Calculated band gaps of crystals of space group P1

The table below lists the calculated band gaps of 15 crystals of space group P1, obtained with r2SCAN in VASP 6.6.1. The crystal structures used here had previously been relaxed with PBE. Unlike the other columns, the mean atomic mass comes from the chemical formula, not from the calculations.

| crystal | band gap (eV) | mean atomic mass (u) |
|---|---|---|
| CsSrCl3 | 5.7 | 65.4 |
| YScSiGeO7 | 5.1 | 31.5 |
| CsSrBr3 | 4.8 | 92.0 |
| ZrTi2Si3O12 | 4.5 | 25.7 |
| CsSrI3 | 4.3 | 120.2 |
| Al10GaBN12 | 4.2 | 21.6 |
| Al5BN6 | 4.2 | 19.1 |
| ScInSiGeO7 | 3.8 | 33.9 |
| TiSi2GeN4O2 | 3.0 | 26.5 |
| ZrHfTi2O8 | 3.0 | 41.1 |
| WO3 | 2.9 | 58.0 |
| Ca4Zr4S7O5 | 2.4 | 41.5 |
| Zr2N2O | 2.3 | 45.3 |
| Al5Ga7C3 | 0.0 | 43.9 |
| V2WMoO8 | 0.0 | 42.5 |

Along CsSrCl3 5.7 eV, CsSrBr3 4.8 eV, CsSrI3 4.3 eV, where one element moves down its group, the band gap goes down with each step. For this set, knowing mean atomic mass tells us little about band gap.

Whether every one of these crystals can actually be made is not shown by such calculations. Some exist only on paper.